## Worked example with crystals of space group R3m: band gap, formation energy and volume per atom

In this example, VASP and SCAN were used to calculate the band gap, formation energy and volume per atom for 9 crystals of space group R3m, and the results are collected in the table below. Only the mean atomic mass is not calculated here. It is simply derived from the formula of each crystal.

```
crystal     band gap (eV)  mean atomic mass (u)  formation energy (eV/atom)  volume per atom (Å³)
SiGe5Sn2              0.0                    79                        0.09                  25.4
Ge2TeSe               0.6                    88                       -0.11                  24.7
AlInAsP               1.7                    62                       -0.48                  24.1
Al5Sb2P3              0.6                    47                       -0.44                  23.7
Ga5Sb2P3              0.0                    69                       -0.25                  23.5
Zr3C2                 0.0                    60                       -0.86                  15.8
B5Sb2P3               0.4                    39                        0.02                  14.1
ZrAlAg2BO6            1.4                    40                       -2.19                  12.8
TiMoC                 0.0                    52                       -0.46                  12.6
```

A quick scan shows that the volume per atom ranges from 12.6 Å³ for TiMoC up to 25.4 Å³ for SiGe5Sn2. Next, compare mean atomic mass and volume per atom. In this table, a higher mean atomic mass usually goes along with a larger volume per atom.

Exceptions do occur, such as Zr3C2 compared with Al5Sb2P3. With 60 u against 47 u, Zr3C2 has the higher mean atomic mass, but its volume per atom (15.8 Å³) is smaller than that of Al5Sb2P3 (23.7 Å³). No steady trend appears in B5Sb2P3 14.1 Å³, Al5Sb2P3 23.7 Å³, Ga5Sb2P3 23.5 Å³. Going down the group for the one element that changes, the volume per atom goes up at some steps and down at others.